Debye temperature and shear modulus of crystals of space group Cm that contain selenium

For 16 crystals of space group Cm that contain selenium, I computed the Debye temperature and shear modulus with the unnamed code at the PBEsol level, and the results are collected in the following table.

```
crystal        elastic Debye temperature (K)  shear modulus (GPa)
Cu2HgSiSeS3                              280                28.78
Cu2HgSiSe3S                              250                26.23
Cu2HgSiTeSeS2                            243                24.59
Sn4Se5S3                                 236                23.23
Cu2HgGeTeSeS2                            232                23.90
ZnGaAgSe3                                229                21.72
GaCd2AgSeS3                              225                18.81
Cu2HgSnTeSeS2                            214                21.26
Cu2GeSe3                                 211                17.13
In3Ag3TeSe5                              211                23.16
K4Se5S                                   191                10.50
ZnHgSe2                                  190                19.21
ZnCd2HgSe4                               183                16.75
CaMg2ZnCd2Se6                            182                11.39
InCdAgSe3                                176                14.30
Hg2SeS                                   152                14.47
```

As a tendency, the Debye temperature and the shear modulus rise together: the crystals whose Debye temperature is higher are mostly those whose shear modulus is higher. K4Se5S does not fit this tendency: its Debye temperature is higher than that of Hg2SeS (191 K against 152 K), yet its shear modulus is lower (10.50 GPa against 14.47 GPa). GaCd2AgSeS3 and In3Ag3TeSe5 also depart from the tendency. Although the Debye temperature of GaCd2AgSeS3 is higher, at 225 K compared with 211 K for In3Ag3TeSe5, its shear modulus (18.81 GPa) is lower than that of In3Ag3TeSe5 (23.16 GPa). Each step down the group in Cu2HgSiTeSeS2 243 K, Cu2HgGeTeSeS2 232 K, Cu2HgSnTeSeS2 214 K brings a decrease in Debye temperature. At 280 K, the Debye temperature of Cu2HgSiSeS3 is the highest in the set. The lowest Debye temperature belongs to Hg2SeS, with 152 K. Calculations of this kind do not show whether all of these crystals can be made, and some of them exist only on paper.